# Crystals that contain silver: formation energy, basal-plane Drude plasma energy and basal-plane product of resistivity and mean free path

Each row gives formation energy, basal-plane Drude plasma energy and basal-plane product of resistivity and mean free path for one of 11 crystals that contain silver. The numbers were calculated with PBE, using VASP 6.6.1.

```
crystal,structure,formation energy (eV/atom),basal-plane Drude plasma energy (eV),basal-plane product of resistivity and mean free path (×10⁻¹⁶ Ω m²)
Ga2Ag,R-3m,0.016,9.0,7.8
Ag2AuSb,P3m1,0.118,8.3,9.0
In3Ag,P-6m2,0.027,8.0,9.4
AgPt,P4/mmm,0.049,7.4,7.0
Co2CuAg,P-6m2,0.333,6.7,6.2
Al3NiAg,R3m,-0.061,6.7,9.0
TiTaAg2,P4/mmm,0.225,6.4,6.3
NiAgRu2,P4mm,0.240,6.1,5.5
NiAgIr2,P4mm,0.159,5.0,6.9
Ti2Cu2Ag,R3m,0.111,4.7,8.1
Ti2AlAg,P4/mmm,-0.191,4.6,7.3
```

A higher formation energy mostly goes with a smaller basal-plane product of resistivity and mean free path here. An example against the trend: Ag2AuSb has a formation energy of 0.118 eV/atom, Ti2AlAg one of −0.191 eV/atom. The basal-plane product of resistivity and mean free path of Ag2AuSb is 9.0 ×10⁻¹⁶ Ω m², which is larger than 7.3 ×10⁻¹⁶ Ω m² for Ti2AlAg. The highest formation energy in the table belongs to Co2CuAg, at 0.333 eV/atom. The lowest belongs to Ti2AlAg, at −0.191 eV/atom.